## A table of surface energy and electron affinity for films with (100) faces that contain arsenic

What this table holds is the surface energy and electron affinity of 12 films with (100) faces that contain arsenic. None of it is measured: every value comes from PBEsol calculations run in VASP 6.6.1.

```json
[
  {"crystal": "Sr4As2O(100)", "crystal structure": "I4/mmm", "film": "4.8 Å", "surface energy (J/m²)": 0.60, "electron affinity (eV)": 1.978},
  {"crystal": "Al3GaInAs5(100)", "crystal structure": "Imm2", "film": "4.1 Å", "surface energy (J/m²)": 0.60, "electron affinity (eV)": 3.766},
  {"crystal": "Al2Ga3As2P3(100)", "crystal structure": "Imm2", "film": "3.9 Å", "surface energy (J/m²)": 0.68, "electron affinity (eV)": 3.773},
  {"crystal": "Ga3AsP2(100)", "crystal structure": "Imm2", "film": "3.9 Å", "surface energy (J/m²)": 0.65, "electron affinity (eV)": 3.777},
  {"crystal": "AlIn4As3P2(100)", "crystal structure": "I-4m2", "film": "8.4 Å", "surface energy (J/m²)": 0.64, "electron affinity (eV)": 3.995},
  {"crystal": "AlIn4As5(100)", "crystal structure": "I-4m2", "film": "8.5 Å", "surface energy (J/m²)": 0.58, "electron affinity (eV)": 4.032},
  {"crystal": "In3As2P(100)", "crystal structure": "Imm2", "film": "6.4 Å", "surface energy (J/m²)": 0.62, "electron affinity (eV)": 4.596},
  {"crystal": "Al3As2P(100)", "crystal structure": "I-4m2", "film": "9.9 Å", "surface energy (J/m²)": 0.86, "electron affinity (eV)": 4.714},
  {"crystal": "Ga3In2As5(100)", "crystal structure": "I-4m2", "film": "6.2 Å", "surface energy (J/m²)": 0.66, "electron affinity (eV)": 4.798},
  {"crystal": "Ga2InAs2P(100)", "crystal structure": "I-4m2", "film": "6.1 Å", "surface energy (J/m²)": 0.71, "electron affinity (eV)": 4.862},
  {"crystal": "Ga3As2P(100)", "crystal structure": "Imm2", "film": "5.9 Å", "surface energy (J/m²)": 0.79, "electron affinity (eV)": 4.935},
  {"crystal": "Al4GaAs5(100)", "crystal structure": "Imm2", "film": "6.0 Å", "surface energy (J/m²)": 0.84, "electron affinity (eV)": 5.100}
]
```

There is a tendency here: where the surface energy is higher, the electron affinity is usually larger too. Compare Al2Ga3As2P3(100) with In3As2P(100). The surface energy is higher for Al2Ga3As2P3(100) (0.68 J/m² against 0.62 J/m²), but the electron affinity of Al2Ga3As2P3(100) is smaller (3.773 eV against 4.596 eV).

The mean surface energy is 0.64 J/m² for the 6 crystals that contain indium and 0.74 J/m² for all the rest. Of all the crystals here, the surface energy is highest for Al3As2P(100) (0.86 J/m²) and lowest for AlIn4As5(100) (0.58 J/m²).